### Formation energy and volume per atom of crystals that contain aluminium

This brief covers 8 crystals that contain aluminium. For each, it gives formation energy and volume per atom. The values come from PBE calculations run in VASP.

```
crystal	structure	formation energy (eV/atom)	volume per atom (Å³)
NbAl3C4	Cmmm	0.199	10.20
YSc2Al2N5	C2/m	-1.439	11.05
NaNb2AlO6	P4/mmm	-2.195	12.75
Y2Al2Fe15	R-3m	-0.095	13.30
CrAl24Cu	C2/m	-0.025	16.48
YAlNi	P-62m	-0.611	18.27
Al2GaAs3	P-3m1	-0.147	19.02
YAl3	P6_3/mmc	-0.445	19.74
```

For formation energy, NbAl3C4 leads with 0.199 eV/atom. NaNb2AlO6 comes last with -2.195 eV/atom. Knowing the formation energy of a crystal here says little about its volume per atom.